## Results for films that contain oxygen: ionisation energy, minimum direct gap and electron affinity

The following table holds calculated ionisation energy, minimum direct gap and electron affinity for 9 films that contain oxygen. The calculations used PBE0@PBE and were run in GPAW 26.7.0. The structures entering these calculations are those obtained earlier by relaxation with PBEsol.

```
crystal        crystal structure    film  ionisation energy (eV)  minimum direct gap (eV)  electron affinity (eV)
BeO(11-20)              wurtzite   5.4 Å                   9.073                      8.2                   0.840
RbSO2F(001)               P2_1/m  20.4 Å                   7.736                      6.5                   1.298
Zn3CdO4(010)                  Cm   5.0 Å                   7.692                      3.6                   4.059
Mg2ZnO3(001)              I4/mmm   6.3 Å                   6.455                      5.4                   1.774
LaYO3(11-20)                P3m1   7.6 Å                   5.748                      5.3                   0.758
HfSiO4(010)                 Cmmm   9.8 Å                   8.509                      3.7                   4.813
AlGaO3(0001)                 R-3   8.8 Å                   8.347                      6.3                   2.068
Mg3Zn2O5(001)               Immm  15.0 Å                   6.101                      3.8                   2.333
CdSnO3(11-20)                R-3   5.5 Å                   8.267                      3.5                   4.851
```

Of the crystals in the table, BeO(11-20) has the largest minimum direct gap, 8.2 eV, and CdSnO3(11-20) the smallest minimum direct gap, 3.5 eV. As a tendency, the minimum direct gap is smaller in those crystals whose electron affinity is larger. RbSO2F(001) and LaYO3(11-20) depart from this pattern. The electron affinity is larger for RbSO2F(001) (1.298 eV) than for LaYO3(11-20) (0.758 eV), yet the minimum direct gap of RbSO2F(001), at 6.5 eV, is larger than the 5.3 eV found for LaYO3(11-20).